Minimum direct gap, ionisation energy and electron affinity for films that contain zinc

GPAW calculations with WC gave the minimum direct gap, ionisation energy and electron affinity of the 9 films that contain zinc tabulated below. Structures had been relaxed with PBEsol before these calculations.

\begin{tabular}{lrrrrr}
\hline
crystal & crystal structure & film & minimum direct gap (eV) & ionisation energy (eV) & electron affinity (eV) \\
\hline
ZnSe(10-10) & wurtzite & 3.4 Å & 2.5 & 5.69 & 3.176 \\
MgZnO2(110) & – & 8 Å, Zn at the surface & 2.7 & 4.57 & 3.285 \\
MgZnTe2(11-20) & P3m1 & 8.8 Å & 2.3 & 5.64 & 3.360 \\
Zn2Cd2TeS3(11-20) & – & 8 Å, Te at the surface & 2.1 & 5.83 & 3.683 \\
Mg2ZnHg2Te5(010) & Cm & 6.8 Å & 1.5 & 5.24 & 3.750 \\
MgZnSe2(11-20) & R3m & 10.2 Å & 2.1 & 5.91 & 3.771 \\
CdZnS2(11-20) & – & 8 Å, S at the surface & 2.1 & 6.13 & 4.002 \\
ZnO(001) & rock salt & 8.5 Å & 2.2 & 5.21 & 4.408 \\
Zn3CdO4(010) & Cm & 8.3 Å & 1.0 & 5.94 & 4.952 \\
\hline
\end{tabular}

- The minimum direct gap mostly falls as the electron affinity rises, being smaller in crystals whose electron affinity is larger.
- ZnO(001) is an exception: its electron affinity is larger than that of Mg2ZnHg2Te5(010) (4.408 eV against 3.750 eV), yet its minimum direct gap is larger (2.2 eV against 1.5 eV).
- Of the crystals, 3 contain cadmium. Their mean minimum direct gap is 1.7 eV, against 2.2 eV for the rest.
- The largest minimum direct gap belongs to MgZnO2(110) (2.7 eV), the smallest minimum direct gap to Zn3CdO4(010) (1.0 eV).